### The Fermi velocity and density of states near the Fermi level of crystals of three elements from calculation

I ran TPSS calculations in VASP for 12 crystals of three elements, and the table gives their Fermi velocity and density of states near the Fermi level. For the structures, I used the result of a relaxation with r2SCAN done before these runs.

| crystal | structure | mean Fermi velocity (×10⁵ m/s) | DOS within 0.2 eV of the Fermi level (states/eV per atom) |
|---|---|---|---|
| Cu2AgSn | Heusler | 12.3 | 0.22 |
| Pt2TeSe | P4/mmm | 10.5 | 0.53 |
| NaWO2 | R-3m | 7.1 | 0.22 |
| CoPtO2 | R-3m | 6.5 | 0.16 |
| WMoN2 | Imm2 | 5.9 | 0.52 |
| TaNbSi2 | R-3m | 4.9 | 0.63 |
| ZrMoN2 | R-3m | 4.8 | 0.52 |
| La2SiGe | Amm2 | 3.0 | 0.88 |
| Zr2TiIn | P4/mmm | 2.8 | 0.96 |
| Zr2TiZn | P4/mmm | 2.6 | 1.22 |
| TiAl2Ag | P3m1 | 2.4 | 0.92 |
| AlMoN2 | P3m1 | 2.3 | 0.76 |

Crystals with a higher density of states near the Fermi level mostly have a lower Fermi velocity. An exception to this is Zr2TiIn. Its density of states near the Fermi level (0.96 states/eV per atom) is higher than that of AlMoN2 (0.76 states/eV per atom), yet its Fermi velocity (2.8 ×10⁵ m/s) is higher than the 2.3 ×10⁵ m/s of AlMoN2.

The same kind of exception appears when I compare Pt2TeSe with CoPtO2. The density of states near the Fermi level of Pt2TeSe is 0.53 states/eV per atom and that of CoPtO2 is 0.16 states/eV per atom, so Pt2TeSe has the higher density of states near the Fermi level. Even so, the Fermi velocity of Pt2TeSe (10.5 ×10⁵ m/s) is higher than that of CoPtO2 (6.5 ×10⁵ m/s). Of the crystals in the table, Zr2TiZn has the highest density of states near the Fermi level, at 1.22 states/eV per atom, and CoPtO2 has the lowest density of states near the Fermi level, at 0.16 states/eV per atom. Pt2TeSe and WMoN2 have nearly the same density of states near the Fermi level (0.53 states/eV per atom and 0.52 states/eV per atom) but clearly different values of the Fermi velocity (10.5 ×10⁵ m/s and 5.9 ×10⁵ m/s).